**A table of band gaps for crystals that contain bromine**

Using GLLB-SC in GPAW 26.7.0, we calculated the band gaps of 14 crystals that contain bromine, and the results are listed below. The geometries come from an earlier relaxation with r2SCAN. Mean atomic mass needs no calculation of the crystal. It is fixed by the formula.

| crystal | structure | mean atomic mass (u) | band gap (eV) |
|---|---|---|---|
| K4Br2O | I4/mmm | 47.5 | 4.4 |
| Mg4CBr4 | I4/mmm | 47.6 | 2.7 |
| NaBr | rock salt | 51.4 | 7.9 |
| SrHBr | P4/nmm | 56.2 | 6.8 |
| SrBrF | P4/nmm | 62.2 | 8.9 |
| Sr2IBrCl2 | P-6m2 | 75.5 | 6.8 |
| Sr2IBr2Cl | P3m1 | 82.9 | 6.8 |
| RbIn2AgBr8 | P-1 | 88.5 | 2.2 |
| Sr2IBr3 | P-6m2 | 90.3 | 6.9 |
| Cs2YAgBr6 | Fm-3m | 94.2 | 5.5 |
| CsCdBr3 | cubic perovskite | 97.0 | 1.9 |
| CsBr | CsCl type | 106.4 | 8.2 |
| CsBr | rock salt | 106.4 | 8.6 |
| Pb2SbBr | P3m1 | 154.0 | 0.8 |

There is no obvious link between band gap and mean atomic mass among these crystals.